Below are 11 sheets that contain tellurium with their electron affinity, ionisation energy and band gap. All values are calculated, with LDA in GPAW. For the structures I relied on a prior relaxation with PBE+D3(BJ).

```
crystal	form	electron affinity (eV)	ionisation energy (eV)	band gap (eV)
MnBi2Te4	parallel, Te over Bi	4.50	4.76	0.268
Sb2TeSe2	3 layers	5.03	5.31	0.280
BiSb3Te5Se	2 layers	4.73	5.04	0.305
BiSb3Te4Se2	2 layers	4.73	5.08	0.352
Bi2Sb2Te5Se	2 layers	4.54	4.96	0.399
Bi2Sb4Te9	2 layers	4.39	4.82	0.427
BiSbTe3	turned 180°, Te over Sb	4.64	5.09	0.454
BiSbTeSe2	parallel, Se over Te	5.09	5.56	0.470
Bi2SbAsTe5Se	single layer	4.77	5.25	0.479
SbAsTe2Se	single layer	4.44	5.12	0.679
W2TeSe3	2 layers	3.63	4.61	0.978
```

The ionisation energy of BiSbTeSe2, 5.56 eV, is the highest in the table, and that of W2TeSe3, 4.61 eV, is the lowest. Where the ionisation energy is higher, the electron affinity tends to be larger too. The tendency does not hold for SbAsTe2Se and BiSb3Te5Se. The ionisation energy of SbAsTe2Se is higher (5.12 eV against 5.04 eV), but its electron affinity (4.44 eV) is smaller than that of BiSb3Te5Se (4.73 eV).